Calculated net spin moment per atom and degree of spin polarisation near the Fermi level of crystals of space group C2/m

The following net spin moment per atom and degree of spin polarisation near the Fermi level of 9 crystals of space group C2/m come from calculations I ran in GPAW with PBEsol. Before these calculations, I relaxed all structures with PBE.

```
crystal,net moment per atom (μB),degree of spin polarisation (%)
Fe3CoNi2,1.758,55.68
TiWSn6,0.038,3.75
Sr2RuSnO6,0.200,98.93
NiPd,0.530,77.99
FeNi,1.627,60.89
FeRuSb2O6,0.457,34.54
LaTiFe4Si4,0.039,11.35
KNaCo4Se4,0.405,29.40
Ba2RuPbO6,0.148,7.89
```

On the whole, the net spin moment per atom rises with the degree of spin polarisation near the Fermi level, though not for every pair. Sr2RuSnO6 goes against this. Its degree of spin polarisation near the Fermi level is higher than that of Fe3CoNi2 (98.93 % against 55.68 %), yet its net spin moment per atom is smaller (0.200 μB against 1.758 μB). Among the 3 entries that contain nickel, the net spin moment per atom averages 1.305 μB. The remaining crystals average 0.214 μB. Fe3CoNi2 has the largest net spin moment per atom in the table, at 1.758 μB, and TiWSn6 the smallest, at 0.038 μB.